### The volume per atom, density and formation energy of crystals of space group P-3m1

The following table presents calculated values of the volume per atom, density and formation energy for 13 crystals of space group P-3m1. The calculations were performed in VASP with LDA. As LDA typically yields slightly smaller volumes than are measured, the calculated densities are usually slightly higher than measured ones.

| crystal | volume per atom (Å³) | density (g/cm³) | formation energy (eV/atom) |
|---|---|---|---|
| YSc2N3 | 11.92 | 5.1 | −2.20 |
| CaZn2Sb2 | 23.95 | 5.7 | −0.45 |
| ZrTiSe4 | 21.58 | 5.8 | −1.23 |
| In2TeSe | 30.91 | 5.9 | −0.36 |
| Ti3TaSe8 | 19.99 | 6.6 | −1.07 |
| Y2InN3 | 13.42 | 6.9 | −1.41 |
| Zr2HfSe6 | 22.14 | 7.0 | −1.04 |
| Zr3CN2 | 11.95 | 7.3 | −1.80 |
| TiNbPb2Se6 | 23.28 | 7.3 | −0.60 |
| TaNb2CN2 | 10.70 | 10.5 | −1.06 |
| AuRhSn2 | 19.87 | 11.2 | −0.39 |
| Hf2TiCN2 | 10.78 | 11.4 | −1.80 |
| Ir3Si2 | 13.95 | 15.1 | −0.64 |

The volume per atom ranges from 10.70 Å³ for TaNb2CN2 to 30.91 Å³ for In2TeSe. Crystals with a higher formation energy tend to have a larger volume per atom as well, although the relation is not strict. TaNb2CN2 departs from this tendency: its formation energy is higher than that of Y2InN3 (−1.06 eV/atom against −1.41 eV/atom), yet its volume per atom is smaller (10.70 Å³ against 13.42 Å³). Ti3TaSe8 and TaNb2CN2 have nearly the same formation energy (−1.07 eV/atom and −1.06 eV/atom), yet their volume per atom differs clearly (19.99 Å³ against 10.70 Å³). The mean volume per atom is 11.75 Å³ for the 5 crystals that contain nitrogen and 21.96 Å³ for those that do not.